# Density and band gap of crystals of space group I4/mmm that contain oxygen

The table lists the density and band gap of 6 crystals of space group I4/mmm that contain oxygen, as calculated with rMS-RPBEl in VASP.

```
crystal  density (g/cm³)  band gap (eV)
Ca2SiO4              3.7            4.8
Bi2TeO2              9.3            0.0
Sr2SiO4              5.1            4.6
Bi2SeO2              9.3            0.5
Ba2SiO4              6.0            3.6
FeO                  5.8            0.0
```

- The density increases at every step down the group in the series Ca2SiO4 3.7 g/cm³, Sr2SiO4 5.1 g/cm³, Ba2SiO4 6.0 g/cm³.
- Crystals with a larger band gap tend to have a lower density.
- An exception is found for Bi2SeO2 and FeO: the band gap of Bi2SeO2 is larger (0.5 eV against 0.0 eV), yet its density is higher (9.3 g/cm³ against 5.8 g/cm³).